Calculated minimum direct gap and effective hole mass of crystals that contain antimony

Using Quantum ESPRESSO 7.5 with PBEsol, we calculated the minimum direct gap and effective hole mass of 15 crystals that contain antimony. The results are tabulated here. Unlike the other columns, the mean atomic mass comes from the formula alone.

```
crystal                minimum direct gap (eV)  hole mass (mₑ)  mean atomic mass (u)
CdSb2 (Pna2_1)                           0.619            0.33                 118.6
Al2Ga3Sb5 (Imm2)                         0.486            0.08                  87.2
RuSbS (P2_1/c)                           1.094            0.59                  85.0
Al6GaSb7 (I-4m2)                         0.914            0.15                  77.4
Al2InSbAs2 (I-4m2)                       0.624            0.13                  73.4
AlGa4SbAs4 (I-4m2)                       0.356            0.07                  72.7
InBSbP (R3m)                             0.651            0.15                  69.6
CuAgSb2S4 (Pmn2_1)                       1.016            1.81                  67.9
Al4GaSb2As3 (I-4m2)                      0.657            0.18                  64.6
MgSiSbAs (I2_12_12_1)                    0.559            0.16                  62.3
Al4SbAs3 (Cm)                            1.043            0.22                  56.8
GeSb2O5 (Cmc2_1)                         2.292            2.30                  49.5
Al2BSbP2 (P3m1)                          1.450            0.27                  41.4
MgSb2O6 (P4_2/mnm)                       1.190            1.49                  40.4
Li3SbS4 (I-43m)                          1.673            0.67                  33.9
```

Minimum direct gaps range from 0.356 eV for AlGa4SbAs4 to 2.292 eV for GeSb2O5. A larger minimum direct gap mostly goes with a larger effective hole mass, though not in every case. This does not hold for Al6GaSb7 and CdSb2: Al6GaSb7 has the larger minimum direct gap (0.914 eV against 0.619 eV), but its effective hole mass is smaller (0.15 mₑ against 0.33 mₑ).